Below are calculated values of effective electron masses for 8 crystals that contain lead. The calculations used LDA in SIESTA 5.4.2. All calculations start from structures that had been relaxed with rev-vdW-DF2. Mean atomic masses are taken from the formulas.

```
crystal,mean atomic mass (u),electron mass (mₑ)
TaPb2BiO6 (Pmm2),90,0.514
SnPbO2 (Cm),89,0.311
GePbO2 (Cmc2_1),78,0.323
ScTaPb2O6 (Pmm2),74,0.322
MgPbO2 (P4mm),66,0.367
Zn3PbO4 (R3m),58,0.177
Mg3PbO4 (I4mm),43,0.282
PbC2O4 (P-1),42,1.700
```

The effective electron mass ranges from 0.177 mₑ for Zn3PbO4 to 1.700 mₑ for PbC2O4. In this set, the effective electron mass does not follow the mean atomic mass in any clear way.